## Crystals of four elements: calculated effective electron mass and band gap

Listed below are 16 crystals of four elements together with their effective electron mass and band gap. These quantities were computed at the r2SCAN level, and VASP was used for all calculations.

```
crystal       structure  electron mass (mₑ)  band gap (eV)
LaGeNO2      I2_12_12_1               0.347          0.430
Al2Ga2Sb3P         Cmm2               0.153          0.476
YNbNi2Sn2           R3m               0.519          0.480
B5Sb2AsP2           R3m               0.304          0.535
AlCd2AgTe4         Amm2               0.110          0.627
AlGaIn2S6         P-6m2               0.148          0.759
Al3GaSb3As           Pm               0.195          0.866
NaBiTeSe           P3m1               0.506          1.376
LuHfNO2            Pmma               0.455          1.486
ZnCd5SeS5            Cm               0.150          1.524
SrMg2AsP           P3m1               0.388          1.716
ZrGe3Sn2O9         Cmmm               0.686          1.989
Sc2Al2In3N7         R3m               0.584          2.154
NaPCO               R3m               1.420          2.799
ZrTeH2O6            R-3               1.029          3.353
NaHSeO4          P2_1/c               0.631          4.413
```

Crystals with a larger band gap tend to have a larger effective electron mass as well. Contrary to this tendency, ZnCd5SeS5 has a larger band gap than YNbNi2Sn2 (1.524 eV against 0.480 eV), while its effective electron mass is smaller (0.150 mₑ against 0.519 mₑ). The smallest effective electron mass is obtained for AlCd2AgTe4, with 0.110 mₑ, and the largest for NaPCO, with 1.420 mₑ.